Computed minimum direct gaps for crystals of two elements

For this sheet I ran HSEsol calculations in VASP 6.6.1 on 9 crystals of two elements. The table gives the resulting minimum direct gaps. Before these calculations, I relaxed the crystal structures with PBEsol. I obtained the mean atomic mass from the formula of each crystal, not from the calculations.

| crystal | mean atomic mass (u) | minimum direct gap (eV) |
|---|---|---|
| Si15Ge (Amm2) | 31 | 1.193 |
| PbSe (zinc blende) | 143 | 1.566 |
| GaP (zinc blende) | 50 | 2.797 |
| SbO2 (Pna2_1) | 51 | 3.108 |
| SiS2 (P6_222) | 31 | 3.135 |
| ZnS (P6_3mc) | 49 | 3.387 |
| Ga2O3 (R3m) | 37 | 3.622 |
| GeO2 (Fd-3m) | 35 | 4.894 |
| ZrO2 (P4_2/nmc) | 41 | 5.760 |

No clear tendency links the mean atomic mass to the minimum direct gap among these crystals. Averaged over the 4 crystals that contain oxygen, the minimum direct gap is 4.346 eV. The remaining crystals average 2.416 eV. The minimum direct gap ranges from 1.193 eV for Si15Ge up to 5.760 eV for ZrO2.